# Table of maximum gap near the Fermi level, maximum shift of a host atom and maximum atomic spin moment for point defects in crystals that contain oxygen

The table lists maximum gap near the Fermi level, maximum shift of a host atom and maximum atomic spin moment for 13 point defects in crystals that contain oxygen. All values were calculated with LDA in the unnamed code.

| crystal | crystal structure | defect | max. gap near the Fermi level (eV) | max. shift of a host atom (Å) | max. spin moment of an atom (μB) |
|---|---|---|---|---|---|
| Y2O3 | R-3c | H interstitial, cell of 31 atoms | 2.3 | 0.096 | 0.355 |
| MgAl2O4 | spinel | Mg vacancy, cell of 27 atoms | 5.0 | 0.097 | 0.365 |
| Be5CdO6 | Cm | Be vacancy (site 1 of 5), cell of 35 atoms | 3.0 | 0.204 | 0.266 |
| Ba3GeO5 | I4/mcm | Ba vacancy (8-fold site), cell of 35 atoms | 3.7 | 0.209 | 0.493 |
| Ga3InCu4O8 | C2/m | Ga vacancy (site 1 of 2), cell of 31 atoms | 0.8 | 0.222 | 0.212 |
| AlGaO3 | R3c | Al vacancy, cell of 39 atoms | 4.0 | 0.242 | 0.321 |
| ZnBe5O6 | Cm | Be vacancy (site 5 of 5), cell of 35 atoms | 4.8 | 0.254 | 0.244 |
| Al3GaO6 | R3 | Al vacancy (site 3 of 3), cell of 39 atoms | 4.8 | 0.288 | 0.330 |
| Ba3TiO5 | I4/mcm | Ba vacancy (10-fold site), cell of 35 atoms | 3.3 | 0.296 | 0.438 |
| HfMnO3 | R3c | Cu interstitial, cell of 41 atoms | 0.4 | 0.581 | 3.717 |
| SiO2 | P3_221 | Si vacancy, cell of 26 atoms | 4.2 | 0.587 | 0.748 |
| La3YO6 | Cm | La vacancy (site 2 of 3), cell of 29 atoms | 3.8 | 0.889 | 0.279 |
| NaIO4 | I4_1/a | I vacancy, cell of 23 atoms | 0.5 | 1.959 | 0.413 |

Knowing the maximum atomic spin moment of a crystal here says little about its maximum gap near the Fermi level. At 5.0 eV, the maximum gap near the Fermi level of the Mg vacancy in MgAl2O4 is the largest here. The maximum gap near the Fermi level of the Cu interstitial in HfMnO3, 0.4 eV, is the smallest. The 3 crystals that contain aluminium have a mean maximum gap near the Fermi level of 4.6 eV. The rest average 2.7 eV.